For 9 crystals of space group R-3m that contain selenium, the band gaps given here come from HSE06 calculations run in VASP 6.6.1. Structures used here come from an earlier relaxation with r2SCAN. Unlike the other columns, the mean atomic mass follows directly from the formula.

```
crystal      mean atomic mass (u)  band gap (eV)
Ba2SeS                         96            3.0
LiInSe2                        70            1.6
Pb4Se3S                       137            0.8
GeBi2Te2Se2                   129            0.0
Ca2SeS                         48            3.1
LuTlSe2                       134            1.5
ScTlSe2                       102            1.1
Sr2SeS                         72            3.2
Mg2SeS                         40            2.9
```

A larger band gap generally goes with a lower mean atomic mass across these crystals. Compare Sr2SeS with Mg2SeS: the band gap is 3.2 eV against 2.9 eV, while the mean atomic mass is 72 u against 40 u, so the mean atomic mass of Sr2SeS is higher despite its larger band gap. Another counterexample comes from Ba2SeS, whose band gap (3.0 eV) is larger than that of LiInSe2 (1.6 eV). Its mean atomic mass, however, is higher, at 96 u versus 70 u for LiInSe2. The 5 crystals that contain sulfur have a mean band gap of 2.6 eV, the others one of 1.1 eV.